# Crystals of space group Pmmm that contain oxygen compared by formation energy, effective hole mass, band gap and mean nearest-neighbour distance

This table covers 6 crystals of space group Pmmm that contain oxygen. Their formation energy, effective hole mass, band gap and mean nearest-neighbour distance were calculated in VASP 6.6.1 at the PBE level.

```
crystal         formation energy (eV/atom)  hole mass (mₑ)  band gap (eV)  mean nearest-neighbour distance (Å)
Si2SnCO8                           -1.2859           1.626            0.3                                1.749
SnSiO4                             -1.8858           1.724            1.4                                1.895
Hf4TiSiGeSnO16                     -2.8036           1.864            1.7                                1.945
Hf4Ti2SiGeO16                      -2.9777           1.884            1.5                                1.931
Hf3GeO8                            -3.0045           2.077            1.5                                2.031
ZrHfTi2O8                          -3.2077           2.412            1.8                                2.018
```

Crystals with a larger effective hole mass tend to have a larger band gap as well. Hf3GeO8 runs against this trend: its effective hole mass is larger than that of Hf4TiSiGeSnO16 (2.077 mₑ against 1.864 mₑ), yet its band gap, at 1.5 eV, is smaller than the 1.7 eV of Hf4TiSiGeSnO16.

Taken as a group, the 3 crystals that contain titanium have a mean band gap of 1.7 eV, while the others have one of 1.1 eV. The largest band gap in the table belongs to ZrHfTi2O8 (1.8 eV), the smallest to Si2SnCO8 (0.3 eV).